**Calculated degree of spin polarisation near the Fermi level and volume per atom of crystals that contain iron**

Below are the degree of spin polarisation near the Fermi level and volume per atom of 8 crystals that contain iron. They come from PBEsol calculations in the unnamed plane-wave code.

| crystal | structure | degree of spin polarisation (%) | volume per atom (Å³) |
|---|---|---|---|
| Li2FeCl4 | Cmmm | 100 | 18.4 |
| FeNiSb | half-Heusler | 79 | 15.9 |
| FeNi3 | I4/mmm | 67 | 10.6 |
| FeCoNi | P3m1 | 62 | 10.7 |
| FeCu2SnSe4 | I-42m | 43 | 22.2 |
| Fe3Ag3Sb2 | P4mm | 13 | 16.1 |
| Fe2Ni | C2/m | 9 | 10.9 |
| FeCoTe2 | Imm2 | 8 | 17.1 |

In this table, degree of spin polarisation near the Fermi level and volume per atom show no clear relation. The 4 crystals that contain nickel have a mean volume per atom of 12.0 Å³. The others have a mean of 18.4 Å³.